Below are 6 crystals of space group Pmn2_1 that contain oxygen with their band gap on the k-point mesh and maximum atomic spin moment. The values come from calculations with r2SCAN, run in VASP 6.6.1. The structures come from an earlier relaxation with PBE+U. Gaps under 0.1 eV are given as zero. Note on the mean atomic mass: it is taken from the formula. It was not calculated. These calculations do not show whether all of these crystals can be made. Some exist only on paper.

<table>
<tr><th>crystal</th><th>gap on the k-point mesh (eV)</th><th>mean atomic mass (u)</th><th>max. spin moment of an atom (μB)</th></tr>
<tr><td>CaScMn2O6</td><td>0.0</td><td>29.1</td><td>3.40</td></tr>
<tr><td>Na3Li2CrO4</td><td>0.8</td><td>19.9</td><td>2.76</td></tr>
<tr><td>Co3SiO5</td><td>0.8</td><td>31.7</td><td>2.66</td></tr>
<tr><td>SrCo2Si2O7</td><td>2.0</td><td>31.1</td><td>2.63</td></tr>
<tr><td>V2TlO5</td><td>0.6</td><td>48.3</td><td>0.89</td></tr>
<tr><td>NaV2O5</td><td>0.6</td><td>25.6</td><td>0.88</td></tr>
</table>

The band gap on the k-point mesh ranges from 0.0 eV for CaScMn2O6 to 2.0 eV for SrCo2Si2O7. In this table, the maximum atomic spin moment does not follow the band gap on the k-point mesh in any clear way.